The following table collects the calculated densities of states near the Fermi level of 8 crystals of space group P-3m1 that contain nitrogen. The calculations were carried out in VASP at the PBE level. Before these calculations, the structures were relaxed with PBEsol. No calculation enters the mean atomic mass, which is given by the formula of each crystal.

```json
[
  {"crystal": "NbMoN2", "mean atomic mass (u)": 54, "DOS within 0.2 eV of the Fermi level (states/eV per atom)": 0.384},
  {"crystal": "Ti3CN2", "mean atomic mass (u)": 31, "DOS within 0.2 eV of the Fermi level (states/eV per atom)": 0.381},
  {"crystal": "Ta2N3", "mean atomic mass (u)": 81, "DOS within 0.2 eV of the Fermi level (states/eV per atom)": 0.376},
  {"crystal": "Nb2N3", "mean atomic mass (u)": 46, "DOS within 0.2 eV of the Fermi level (states/eV per atom)": 0.364},
  {"crystal": "Hf2TiN3", "mean atomic mass (u)": 74, "DOS within 0.2 eV of the Fermi level (states/eV per atom)": 0.339},
  {"crystal": "Ti2InN3", "mean atomic mass (u)": 42, "DOS within 0.2 eV of the Fermi level (states/eV per atom)": 0.302},
  {"crystal": "TiMoN2", "mean atomic mass (u)": 43, "DOS within 0.2 eV of the Fermi level (states/eV per atom)": 0.272},
  {"crystal": "TaNbN2", "mean atomic mass (u)": 75, "DOS within 0.2 eV of the Fermi level (states/eV per atom)": 0.203}
]
```

- Of all crystals listed, NbMoN2 has the highest density of states near the Fermi level (0.384 states/eV per atom) and TaNbN2 the lowest (0.203 states/eV per atom).
- Within this table, the mean atomic mass and the density of states near the Fermi level show no clear relation.
- The mean atomic mass hardly distinguishes Hf2TiN3 from TaNbN2 (74 u against 75 u). The density of states near the Fermi level, however, is 0.339 states/eV per atom for Hf2TiN3 and 0.203 states/eV per atom for TaNbN2.